We calculated the density and volume per atom of 10 crystals that contain protactinium with r2SCAN in the unnamed plane-wave code and list the results below.

| crystal | structure | density (g/cm³) | volume per atom (Å³) |
|---|---|---|---|
| PaCl4 | I4_1/amd | 4.578 | 27.05 |
| PaS2 | fluorite | 7.076 | 23.09 |
| PaN | wurtzite | 11.049 | 18.41 |
| PaBaO3 | cubic perovskite | 7.638 | 18.10 |
| PaPt3 | P6_3/mmc | 18.841 | 17.99 |
| PaIr3 | Cu3Au type | 19.994 | 16.77 |
| PaN | rock salt | 13.449 | 15.13 |
| PaO2 | fluorite | 10.868 | 13.40 |
| PaC2 | I4/mmm | 10.585 | 13.34 |
| PaNa3F8 | I4/mmm | 4.720 | 13.25 |

Among these crystals, the volume per atom is largest for PaCl4 (27.05 Å³) and smallest for PaNa3F8 (13.25 Å³). The density and the volume per atom show no clear relation in this table. The density of a crystal is its mean atomic mass over its volume per atom. For mass in u and volume in Å³, the factor 1.6605 converts the quotient to g/cm³.